For 14 films with (11-20) faces, the band gap, ionisation energy and electron affinity given below were calculated at the LDA level using Quantum ESPRESSO. All calculations start from geometries previously relaxed with r2SCAN.

| crystal | crystal structure | film | band gap (eV) | ionisation energy (eV) | electron affinity (eV) |
|---|---|---|---|---|---|
| Li2HCl(11-20) | R-3m | 11.6 Å | 3.419 | 5.53 | 2.1 |
| HgCdTe2(11-20) | P3m1 | 11.5 Å | 0.792 | 5.34 | 4.5 |
| Mg3Se2S(11-20) | P3m1 | 8.3 Å | 2.728 | 6.40 | 3.7 |
| Al3Ga2As5(11-20) | R3m | 8.0 Å | 1.051 | 5.40 | 4.3 |
| Cs2O(11-20) | R-3m | 6.2 Å | 0.741 | 2.69 | 2.0 |
| Zn2BeS3(11-20) | P3m1 | 3.7 Å | 3.292 | 6.61 | 3.3 |
| CdHgS2(11-20) | R3m | 8.3 Å | 1.012 | 6.00 | 5.0 |
| Cd2TeS(11-20) | R3m | 8.7 Å | 1.263 | 5.74 | 4.5 |
| MgScGaO4(11-20) | R3m | 4.9 Å | 2.983 | 5.89 | 2.9 |
| KBrO3(11-20) | R3m | 17.8 Å | 3.893 | 6.69 | 2.8 |
| Ca2BrN(11-20) | R-3m | 3.7 Å | 1.124 | 3.33 | 2.2 |
| InAlN2(11-20) | R3m | 9.9 Å | 0.853 | 5.48 | 4.6 |
| ZnHgTeSe(11-20) | R3m | 6.5 Å | 0.873 | 5.52 | 4.7 |
| GaHgSbTe(11-20) | R3m | 8.9 Å | 0.689 | 5.05 | 4.4 |

Among the crystals listed, KBrO3(11-20) has the largest band gap (3.893 eV) and GaHgSbTe(11-20) the smallest (0.689 eV). Crystals with a higher ionisation energy tend to have a larger band gap as well. The tendency does not hold for InAlN2(11-20) compared with Ca2BrN(11-20). Although the ionisation energy of InAlN2(11-20) is higher, 5.48 eV as opposed to 3.33 eV, its band gap of 0.853 eV is smaller than the 1.124 eV of Ca2BrN(11-20). Mg3Se2S(11-20) and Li2HCl(11-20) also do not follow the trend. The ionisation energy is higher for Mg3Se2S(11-20) (6.40 eV) than for Li2HCl(11-20) (5.53 eV), while the band gap of Mg3Se2S(11-20) (2.728 eV) is smaller than that of Li2HCl(11-20) (3.419 eV). Although their ionisation energy is almost equal, at 6.00 eV for CdHgS2(11-20) and 5.89 eV for MgScGaO4(11-20), the two differ markedly in band gap: 1.012 eV against 2.983 eV.